## Calculated values of formation energy, density of states near the Fermi level and volume per atom for crystals that contain niobium

We calculated the formation energy, density of states near the Fermi level and volume per atom of 19 crystals that contain niobium with PBEsol as implemented in CP2K 2026.2, and the values are collected in the table.

```
crystal             formation energy (eV/atom)  DOS within 0.2 eV of the Fermi level (states/eV per atom)  volume per atom (Å³)
NbTe (NiAs type)                       -0.1071                                                       0.77                21.471
TaNbAs2 (Cm)                           -0.3539                                                       0.52                17.561
Nb2Ag (Fmmm)                            0.0685                                                       0.65                17.275
Hf2TaNbSi4 (Pmmm)                      -0.4455                                                       0.46                16.303
Nb2W3 (Fmmm)                           -0.0537                                                       0.50                16.299
HfNbW2Mo4 (P4/mmm)                     -0.1068                                                       0.56                16.110
TiNbSiGe (Pmmm)                        -0.4200                                                       0.60                15.695
NbSiP (P4/nmm)                         -0.7926                                                       0.22                15.033
KSrNbBiO6 (F-43m)                      -2.1477                                                       0.18                14.838
NbAlRu2 (P4/mmm)                       -0.5451                                                       0.30                14.570
NbAlRh2 (P4/mmm)                       -0.7121                                                       0.53                14.418
Ta2NbPN2 (Pm)                          -1.0113                                                       0.24                13.144
KSrTaNbO6 (F-43m)                      -2.9027                                                       0.17                12.861
NbCo2Ir (P4/mmm)                       -0.2815                                                       0.82                12.741
Ta2NbCN2 (Pm)                          -1.0744                                                       0.22                11.459
Nb2CN (P-3m1)                          -0.9810                                                       0.42                10.830
TiTaNbC3 (I4mm)                        -0.8085                                                       0.32                10.635
Ta2Nb3N5 (R-3m)                        -1.2359                                                       0.44                10.486
NbVO4 (P-4m2)                          -2.4388                                                       0.30                 9.842
```

The volume per atom ranged from 9.842 Å³ for NbVO4 to 21.471 Å³ for NbTe. In most cases, a higher formation energy was accompanied by a larger volume per atom. The trend was broken by NbCo2Ir and NbSiP: although the formation energy was higher for NbCo2Ir (-0.2815 eV/atom) than for NbSiP (-0.7926 eV/atom), the volume per atom of NbCo2Ir was smaller, at 12.741 Å³ against 15.033 Å³. Averaged over the 3 crystals that contain carbon, the volume per atom was 10.975 Å³, whereas the average over the rest was 14.915 Å³.